# Volume per atom and density for a set of crystals that contain carbon

For each of 15 crystals that contain carbon, the table shows the volume per atom and density. These figures were computed with optB88-vdW, using VASP 6.6.1.

```
crystal	volume per atom (Å³)	density (g/cm³)
Sn7C (P-43m)	30.729	5.694
ScInSnC2 (P-4m2)	20.969	4.791
Sc3TlC (Pm-3m)	18.638	6.259
GePbC2 (P-4m2)	15.291	8.249
TiNbAlC (P-6m2)	14.316	5.213
Ru4Ge3C (R3)	14.148	9.304
CO2 (Cmce)	13.630	1.787
ZrSiC2 (P6_3mc)	13.447	4.425
Ti7TaC4 (R3m)	13.398	5.826
Ti7VC4 (R3m)	13.025	4.612
WC (P6_3mc)	12.851	12.654
Hf2CN (P4/mmm)	12.088	13.153
CaPbB4C4 (I422)	11.593	4.849
Ti2CN (P4/mmm)	9.844	5.135
PbC5 (P3m1)	9.820	7.532
```

No clear trend links the densities to the volumes per atom in these data. The density follows from two numbers: the mean atomic mass and the volume per atom. Their ratio, in u per Å³, times 1.6605 gives the density in g/cm³. Ti7VC4 and WC have nearly the same volume per atom, 13.025 Å³ and 12.851 Å³, but clearly different densities: 4.612 g/cm³ and 12.654 g/cm³. At one end of the volume per atom column stands Sn7C with 30.729 Å³. At the other end stands PbC5 with 9.820 Å³.